**Computed minimum direct gap and effective electron mass for crystals that contain oxygen**

Calculated values of the minimum direct gap and effective electron mass are reported for 9 crystals that contain oxygen. CP2K 2026.2 was used throughout, with optB88-vdW as the method.

| crystal | structure | minimum direct gap (eV) | electron mass (mₑ) |
|---|---|---|---|
| SnO2 | Pbcn | 0.84 | 0.14 |
| SnSiO4 | I4_1/a | 1.70 | 0.27 |
| SnO2 | C2/c | 0.97 | 0.28 |
| CdSnO2 | P4/nmm | 1.36 | 0.50 |
| Ti2CO2 | I-4m2 | 0.97 | 0.72 |
| ZrHf3O8 | Cmmm | 3.53 | 1.00 |
| CsSbP2O8 | P-3 | 2.61 | 1.13 |
| HfO2 | P2_1/c | 4.20 | 1.31 |
| Li2W2O7 | P-1 | 3.65 | 3.57 |

A tendency for the effective electron mass to be larger in crystals whose minimum direct gap is larger can be seen in the table. This tendency does not hold for SnSiO4 and Ti2CO2. Although SnSiO4 has the larger minimum direct gap of the two (1.70 eV against 0.97 eV), its effective electron mass, 0.27 mₑ, is smaller than that of Ti2CO2, 0.72 mₑ.